For 10 point defects in crystals that contain nitrogen, the distance to the site's neighbours and change in volume per atom were calculated with PBEsol using the unnamed code. The results are given below.

| crystal | crystal structure | defect | mean distance to neighbours (Å) | change in volume (%) |
|---|---|---|---|---|
| Cu8AgN3 | Cmmm | Pb-doped, cell of 24 atoms | 2.582 | 4.8 |
| MoN | WC type | As-doped, cell of 36 atoms | 2.376 | 3.8 |
| Ti2CN | Pmmn | S-doped, cell of 32 atoms | 2.300 | 3.5 |
| WN | wurtzite | P-doped, cell of 36 atoms | 2.504 | 1.8 |
| AlGa5P3N3 | P3m1 | O-doped, cell of 48 atoms | 2.143 | 0.9 |
| ZrHfN2 | P4/mmm | F-doped, +1% biaxial strain in the (001) plane, cell of 32 atoms | 2.463 | 0.8 |
| AlN | wurtzite | 2.78% C | 1.955 | 0.5 |
| AlGaPN | R3m | 25% Mg | 1.963 | -0.5 |
| YScN2 | C2/m | Zr-doped, cell of 32 atoms | 2.264 | -1.6 |
| Ti2N | I4_1/amd | 12.5% V | 1.987 | -2.0 |

Of the crystals listed, Pb-doped Cu8AgN3 has the largest change in volume per atom (4.8 %) and Ti2N with 12.5% V the smallest change in volume per atom (-2.0 %). As a rule, though with exceptions, the crystals with a larger change in volume per atom also have a larger distance to the site's neighbours. The tendency does not hold for As-doped MoN and P-doped WN. The change in volume per atom of As-doped MoN is larger, 3.8 % against 1.8 %, but its distance to the site's neighbours, 2.376 Å, is smaller than that of P-doped WN, 2.504 Å. One more deviation occurs between S-doped Ti2CN and F-doped ZrHfN2. Despite the larger change in volume per atom of S-doped Ti2CN (3.5 %, compared with 0.8 % for F-doped ZrHfN2), its distance to the site's neighbours is smaller: 2.300 Å against 2.463 Å.